# Band gap and lattice parameter c of crystals of space group I-42d: calculated values

For each of 12 crystals of space group I-42d, the table gives the band gap and lattice parameter c as calculated with MS-B86bl in VASP.

```
crystal  band gap (eV)   c (Å)
SiSnAs2            0.0   8.203
GaCuSe2            0.2  11.181
GaCuS2             1.0  10.547
CaSiAs2            1.3   8.386
ZnSiAs2            1.4  10.993
MgSiAs2            1.5  10.773
ZnSiP2             1.6  10.520
MgGeP2             1.8  10.705
LiAlTe2            2.8  11.913
LiAlSe2            3.6  10.841
LiAlS2             4.1  10.254
LiAlO2             5.5   8.367
```

Knowing the band gap of a crystal in this set says little about its lattice parameter c. The lattice parameter c is largest for LiAlTe2 (11.913 Å) and smallest for SiSnAs2 (8.203 Å).